## Crystals that contain scandium: volume per atom, longitudinal speed of sound and Poisson's ratio

Values for volume per atom, longitudinal speed of sound and Poisson's ratio of 6 crystals that contain scandium come from optB88-vdW calculations run in CP2K 2026.2. The mean atomic mass needs no calculation, just the formula.

| crystal | volume per atom (Å³) | mean atomic mass (u) | longitudinal speed of sound (km/s) | Poisson's ratio |
|---|---|---|---|---|
| LaSc3As4 (Pm-3m) | 23.45 | 71.7 | 5.29 | 0.2359 |
| ScPt3 (Cu3Au type) | 16.09 | 157.5 | 4.49 | 0.2993 |
| ScPd3 (Cu3Au type) | 16.05 | 91.1 | 5.02 | 0.3204 |
| ScAg (CsCl type) | 20.22 | 76.4 | 4.47 | 0.3326 |
| Sc2AgAu (Heusler) | 19.65 | 98.7 | 4.17 | 0.3434 |
| ScPt (CsCl type) | 17.86 | 120.0 | 4.24 | 0.3628 |

Where the longitudinal speed of sound is higher, the Poisson's ratio is mostly lower. ScPd3 breaks the pattern relative to ScPt3, with a higher longitudinal speed of sound (5.02 km/s vs 4.49 km/s) but a higher Poisson's ratio (0.3204 vs 0.2993). ScPt tops the table in Poisson's ratio with 0.3628, while LaSc3As4 sits at the bottom with 0.2359.